## Volume per atom, band gap, effective electron mass and formation energy across crystals that contain silver

Here are 9 crystals that contain silver with their volume per atom, band gap, effective electron mass and formation energy. The values come from PBEsol calculations run in VASP 6.6.1.

```json
[
  {"crystal": "RbY2AgF8 (P2/m)", "volume per atom (Å³)": 15.534, "band gap (eV)": 2.9, "electron mass (mₑ)": 0.65, "formation energy (eV/atom)": -3.3665},
  {"crystal": "LaAgW2O8 (C2/m)", "volume per atom (Å³)": 13.618, "band gap (eV)": 2.8, "electron mass (mₑ)": 1.41, "formation energy (eV/atom)": -2.3058},
  {"crystal": "Li4AgBr2Cl3 (Immm)", "volume per atom (Å³)": 18.663, "band gap (eV)": 2.8, "electron mass (mₑ)": 0.48, "formation energy (eV/atom)": -1.4903},
  {"crystal": "KAgGeO3 (C2/c)", "volume per atom (Å³)": 15.214, "band gap (eV)": 0.9, "electron mass (mₑ)": 0.36, "formation energy (eV/atom)": -1.3408},
  {"crystal": "Sc2CuAgS4 (I-42m)", "volume per atom (Å³)": 21.627, "band gap (eV)": 1.4, "electron mass (mₑ)": 1.34, "formation energy (eV/atom)": -1.1382},
  {"crystal": "KAgBr2 (Pmmn)", "volume per atom (Å³)": 28.370, "band gap (eV)": 1.9, "electron mass (mₑ)": 0.30, "formation energy (eV/atom)": -1.0822},
  {"crystal": "KAgBr2 (Pmmm)", "volume per atom (Å³)": 28.342, "band gap (eV)": 1.4, "electron mass (mₑ)": 0.30, "formation energy (eV/atom)": -1.0746},
  {"crystal": "ScTlAg2S4 (I-4)", "volume per atom (Å³)": 24.030, "band gap (eV)": 0.8, "electron mass (mₑ)": 0.31, "formation energy (eV/atom)": -0.6111},
  {"crystal": "Ag6AsPS8 (Pm)", "volume per atom (Å³)": 21.171, "band gap (eV)": 0.5, "electron mass (mₑ)": 0.16, "formation energy (eV/atom)": -0.1416}
]
```

- Going up in formation energy, the effective electron mass mostly goes down: a higher formation energy tends to come with a smaller effective electron mass.
- Sc2CuAgS4 doesn't fit that tendency. Its formation energy is higher than that of Li4AgBr2Cl3 (-1.1382 eV/atom against -1.4903 eV/atom), yet its effective electron mass is larger (1.34 mₑ against 0.48 mₑ).
- Split the table by whether the crystals contain potassium: the 3 that do average 0.32 mₑ in effective electron mass, the others 0.72 mₑ.